# Computed band gap, electron affinity and ionisation energy for a set of films that contain fluorine

This table contains 7 films that contain fluorine. For each, the band gap, electron affinity and ionisation energy were calculated with PBEsol+D3 in SIESTA 5.4.2.

| crystal | crystal structure | film | band gap (eV) | electron affinity (eV) | ionisation energy (eV) |
|---|---|---|---|---|---|
| NaAsF6(001) | Fm-3m | 8.1 Å | 4.76 | 4.950 | 9.71 |
| MgF2(100) | rutile | 4.7 Å | 6.40 | 2.751 | 9.15 |
| ZnF2(110) | rutile | 6.8 Å | 3.73 | 4.629 | 8.36 |
| CaCdF4(100) | Pmmn | 7.8 Å | 3.93 | 2.952 | 6.88 |
| BaIF(100) | P4/nmm | 4.6 Å | 4.81 | 1.382 | 6.19 |
| Sn2IF3(110) | Cmcm | 8.1 Å | 2.82 | 2.699 | 5.52 |
| Li4NF(001) | I4_1/a | 4.9 Å | 0.96 | 1.153 | 2.12 |

Of all entries, NaAsF6(001) has the highest ionisation energy (9.71 eV) and Li4NF(001) the lowest ionisation energy (2.12 eV). In most cases, a larger electron affinity goes with a higher ionisation energy.

ZnF2(110) and MgF2(100) depart from this tendency. The electron affinity of ZnF2(110) is larger (4.629 eV against 2.751 eV), but its ionisation energy is lower (8.36 eV against 9.15 eV). The electron affinity of MgF2(100), 2.751 eV, is close to that of Sn2IF3(110), 2.699 eV. Their ionisation energies differ clearly: 9.15 eV against 5.52 eV.